Selenium-doped crystals: distance to the site's neighbours, substitution energy and change in volume per atom

We calculated the distance to the site's neighbours, substitution energy and change in volume per atom of 10 selenium-doped crystals. The method was PET-MAD-S 1.6, and the program was UPET 0.3.1.

<table>
<tr><th>crystal</th><th>crystal structure</th><th>defect</th><th>mean distance to neighbours (Å)</th><th>substitution energy (eV)</th><th>change in volume (%)</th></tr>
<tr><td>B5As2P3</td><td>Imm2</td><td>Se-doped, cell of 30 atoms</td><td>2.108</td><td>1.09</td><td>1.398</td></tr>
<tr><td>NiS</td><td>NiAs type</td><td>Se-doped, cell of 36 atoms</td><td>2.460</td><td>0.32</td><td>0.864</td></tr>
<tr><td>BaS2</td><td>C2/c</td><td>Se-doped, cell of 24 atoms</td><td>2.258</td><td>0.21</td><td>0.810</td></tr>
<tr><td>Ti2P</td><td>P-62m</td><td>Se-doped, cell of 27 atoms</td><td>2.669</td><td>0.71</td><td>0.787</td></tr>
<tr><td>Al3AsP2</td><td>P3m1</td><td>Se-doped, cell of 48 atoms</td><td>2.536</td><td>-0.24</td><td>0.583</td></tr>
<tr><td>In2SbAs</td><td>P4mm</td><td>Se-doped, cell of 32 atoms</td><td>2.440</td><td>-0.43</td><td>0.384</td></tr>
<tr><td>Al2AsP</td><td>P-4m2</td><td>Se-doped, cell of 32 atoms</td><td>2.526</td><td>-0.47</td><td>0.106</td></tr>
<tr><td>ZrTe</td><td>WC type</td><td>Se-doped, cell of 36 atoms</td><td>2.841</td><td>-0.76</td><td>-0.917</td></tr>
<tr><td>Al3SbAs2</td><td>Imm2</td><td>Se-doped, cell of 30 atoms</td><td>2.589</td><td>-1.10</td><td>-1.358</td></tr>
<tr><td>In2IBr</td><td>Amm2</td><td>Se-doped, cell of 24 atoms</td><td>2.775</td><td>0.89</td><td>-2.446</td></tr>
</table>

- The change in volume per atom of Se-doped B5As2P3 is the largest in this set, at 1.398 %. At the other end, Se-doped In2IBr has a change in volume per atom of -2.446 %.
- In this table, the distance to the site's neighbours mostly falls as the change in volume per atom rises. A few crystals may depart from this.
- Se-doped Ti2P and Se-doped Al2AsP run against this trend. Se-doped Ti2P has the larger change in volume per atom (0.787 % against 0.106 %). Yet its distance to the site's neighbours is larger, at 2.669 Å against 2.526 Å.
- 4 crystals in the table contain phosphorus. Their mean change in volume per atom is 0.719 %. The remaining crystals average -0.444 %.

Each defect is neutral. The energies are computed with the pure elements as the source and sink of exchanged atoms.